## Crystals of four elements, calculated formation energy, mean nearest-neighbour distance and density

The following formation energy, mean nearest-neighbour distance and density of 7 crystals of four elements come from calculations I ran in VASP with PBE. The mean atomic mass needs no calculation. I derived it from the formula of each crystal.

| crystal | formation energy (eV/atom) | mean nearest-neighbour distance (Å) | mean atomic mass (u) | density (g/cm³) |
|---|---|---|---|---|
| GaAg3Au3Sb (R3m) | 0.0171 | 2.84 | 138 | 12.11 |
| Mn2Al4NiHg (Pmmm) | -0.1532 | 2.62 | 60 | 6.90 |
| NiRhBiAs (P3m1) | -0.1452 | 2.57 | 111 | 10.16 |
| Sc2GaInS6 (R3) | -1.1472 | 2.52 | 47 | 3.67 |
| Nb2WCN2 (Amm2) | -0.7677 | 2.21 | 68 | 10.47 |
| Sr2NiOsO6 (P4/mmm) | -1.7039 | 2.12 | 52 | 7.00 |
| Mg2CdSnO4 (P4mm) | -1.6170 | 2.09 | 43 | 4.68 |

As a rule, a higher formation energy goes with a larger mean nearest-neighbour distance in this table, with some exceptions. NiRhBiAs goes against this. Its formation energy is higher than that of Mn2Al4NiHg (-0.1452 eV/atom against -0.1532 eV/atom), yet its mean nearest-neighbour distance is smaller (2.57 Å against 2.62 Å).